The density and volume per atom reported here for 10 crystals that contain carbon are calculated values. I obtained them with PBEsol, as implemented in VASP 6.6.1, and list them in the table. The mean atomic mass is given for reference and comes from the chemical formula, not from any calculation.

```
crystal	structure	density (g/cm³)	volume per atom (Å³)	mean atomic mass (u)
HfTa4C5	C2/m	14.30	11.175	96.2
TaVCN	P31m	10.82	9.899	64.5
Zr2TaWC4	C2/m	10.73	11.518	74.4
TiNbWC2	R3m	9.74	11.893	69.7
Nb2CN	Pmmm	8.18	10.754	53.0
Si3Ge4Sn2C	R3m	4.81	21.538	62.4
NbSi5Ge3C3	P3m1	4.68	14.415	40.6
BaCdC2O6	R-3m	4.54	13.538	37.0
Ti3Al3C4	P3m1	3.73	12.123	27.3
SiC2O6	C2	3.18	8.598	16.5
```

I find the largest volume per atom for Si3Ge4Sn2C (21.538 Å³) and the smallest volume per atom for SiC2O6 (8.598 Å³). Knowing the volume per atom of a crystal here gives no clear indication of its density. Dividing the mean atomic mass in u by the volume per atom in Å³ gives the density in u/Å³, and a factor of 1.6605 converts this to g/cm³. I find a mean volume per atom of 14.850 Å³ for the 3 crystals that contain silicon, and of 11.557 Å³ for the rest.